Crystals that contain oxygen: calculated maximum zone-centre phonon frequency without LO shift, density and mean nearest-neighbour distance

We consider 9 crystals that contain oxygen. Their maximum zone-centre phonon frequency without LO shift, density and mean nearest-neighbour distance were calculated at the SevenNet-0+D3(BJ) level with SevenNet and are listed in the table. The mean atomic mass is given for reference and follows from the formula, not from the calculations.

```
crystal,structure,"max. phonon at Γ, no LO shift (cm⁻¹)",density (g/cm³),mean nearest-neighbour distance (Å),mean atomic mass (u)
KScHf2O6,Amm2,801.97,6.48,2.0972,53.7
Ba2AgSbO6,I4/m,618.31,6.70,2.1731,60.0
NaCdCO3F,P-6m2,1408.65,3.81,1.7378,30.6
TaGaO4,P2/c,795.75,8.09,1.9397,52.4
Sr2Br2O,Cmmm,369.55,4.42,2.7952,70.2
K2BaMgP2O8,P-3m1,1087.71,3.84,1.8363,30.7
SiSnPb2O8,Cmm2,729.49,7.96,1.9393,57.4
Ba3HfTi2O9,Cmm2,743.10,6.74,2.1246,55.3
AlGaWO6,P-42_1m,879.42,6.77,1.9201,41.8
```

- The highest maximum zone-centre phonon frequency without LO shift in the table belongs to NaCdCO3F (1408.65 cm⁻¹), and the lowest to Sr2Br2O (369.55 cm⁻¹).
- In general, the maximum zone-centre phonon frequency without LO shift is lower where the mean atomic mass is higher, with some exceptions.
- An example that departs from the trend is KScHf2O6. Its mean atomic mass of 53.7 u lies above the 52.4 u of TaGaO4, yet its maximum zone-centre phonon frequency without LO shift is higher: 801.97 cm⁻¹ against 795.75 cm⁻¹.